### Calculated longitudinal speed of sound, formation energy and transverse speed of sound of crystals of space group P3

Below are longitudinal speed of sound, formation energy and transverse speed of sound of 10 crystals of space group P3, all computed with PET-MAD-S 1.6 in UPET 0.3.1.

```
crystal,longitudinal speed of sound (km/s),formation energy (eV/atom),transverse speed of sound (km/s)
CsRbNa2Be2F8,3.74,-3.271,1.80
Zr2HfW3N6,6.45,-1.076,3.63
Y6AlGaCd2S14,4.93,-1.850,2.84
Ta3Nb3CN2,5.57,-0.938,2.95
Si6GeSn3C2,6.19,0.228,3.64
Na3Sc3Ag6AsP5,4.62,-0.642,2.57
Ta3Nb3C2N,5.65,-0.794,2.94
ZrHf2W3N6,6.18,-1.068,3.48
Al2Ga3InAsN5,7.04,-0.692,3.96
Si6Ge2Sn3C,5.74,0.218,3.35
```

The highest transverse speed of sound belongs to Al2Ga3InAsN5 (3.96 km/s), the lowest to CsRbNa2Be2F8 (1.80 km/s). Crystals with a higher transverse speed of sound mostly have a higher longitudinal speed of sound as well.

Ta3Nb3CN2 and Ta3Nb3C2N break the pattern. The transverse speed of sound of Ta3Nb3CN2 is higher (2.95 km/s against 2.94 km/s), but its longitudinal speed of sound is lower (5.57 km/s against 5.65 km/s). Averaged over the 5 crystals that contain nitrogen, the transverse speed of sound is 3.39 km/s. Over the remaining crystals it is 2.84 km/s.